**Table of change in volume per atom and distance to the site's neighbours for point defects in crystals that contain sulfur**

The change in volume per atom and distance to the site's neighbours given here for 10 point defects in crystals that contain sulfur are results of SevenNet-l3i5 calculations run in SevenNet.

| crystal | crystal structure | defect | change in volume (%) | mean distance to neighbours (Å) |
|---|---|---|---|---|
| NaLiMn2S4 | Pmm2 | 12.5% As | 0.66 | 2.4403 |
| GeS2 | I-42d | 5% Te | 2.48 | 2.5876 |
| CuSbS2 | Pnma | 6.25% I | 1.72 | 2.7125 |
| ZnS | P6_3mc | 5.56% Ga | 0.38 | 2.3396 |
| Al2CdS4 | spinel | 25% Mg | 2.60 | 2.5611 |
| CrS2 | Pa-3 | 6.25% Cl | 1.24 | 2.5383 |
| CuInS2 | I-42d | 25% Ti | 4.49 | 2.3918 |
| K6BiSbS8 | Cm | 16.7% Sr | −2.20 | 3.6298 |
| Ga2TeS2 | I4_1md | 12.5% As | −0.46 | 2.3975 |
| TaCu3S4 | P-43m | 25% Cl | 7.07 | 2.8192 |

The table shows no clear relation between the change in volume per atom and the distance to the site's neighbours. The values of distance to the site's neighbours span from 3.6298 Å for K6BiSbS8 with 16.7% Sr down to 2.3396 Å for ZnS with 5.56% Ga.